### Table of gap between filled and empty levels and maximum atomic spin moment for a set of point defects in crystals that contain magnesium

The table below lists the gap between filled and empty levels and maximum atomic spin moment of 8 point defects in crystals that contain magnesium, as calculated with r2SCAN in the unnamed code. The structures used here were relaxed beforehand with PBEsol.

```
crystal     crystal structure                                               defect  gap between filled and empty levels (eV)  max. spin moment of an atom (μB)
MgZn4O5                  C2/m                           Ni-doped, cell of 30 atoms                                      1.97                               1.6
MgHfTiO5                 Amm2                            V-doped, cell of 48 atoms                                      1.16                               0.7
MgCoO2                     Pc  O vacancy (next to 3 Co and 1 Mg), cell of 31 atoms                                      1.02                               2.3
Mg4ZnO5                  C2/m                           Cu-doped, cell of 50 atoms                                      0.83                               0.7
Mg3Zn2HgO6                 C2                            N-doped, cell of 36 atoms                                      0.78                               0.5
MgTa2O6                Pmn2_1                         Ta vacancy, cell of 35 atoms                                      0.73                               0.9
MgZnO2                   R-3m     25% Au, −1.5% biaxial strain in the (0001) plane                                      0.50                               0.5
MgGa2GeN4                 I-4                  Mg-on-Ge antisite, cell of 32 atoms                                      0.00                               0.3
```

The table shows a tendency for maximum atomic spin moment and gap between filled and empty levels to increase together, though not without exceptions. This does not hold for the Ta vacancy in MgTa2O6 and V-doped MgHfTiO5. The maximum atomic spin moment is 0.9 μB for the Ta vacancy in MgTa2O6 and 0.7 μB for V-doped MgHfTiO5, while the gap between filled and empty levels is 0.73 eV and 1.16 eV, so the gap between filled and empty levels of the Ta vacancy in MgTa2O6 is smaller. The values of maximum atomic spin moment are bounded by those of the O vacancy in MgCoO2 and the Mg-on-Ge antisite in MgGa2GeN4, at 2.3 μB and 0.3 μB respectively.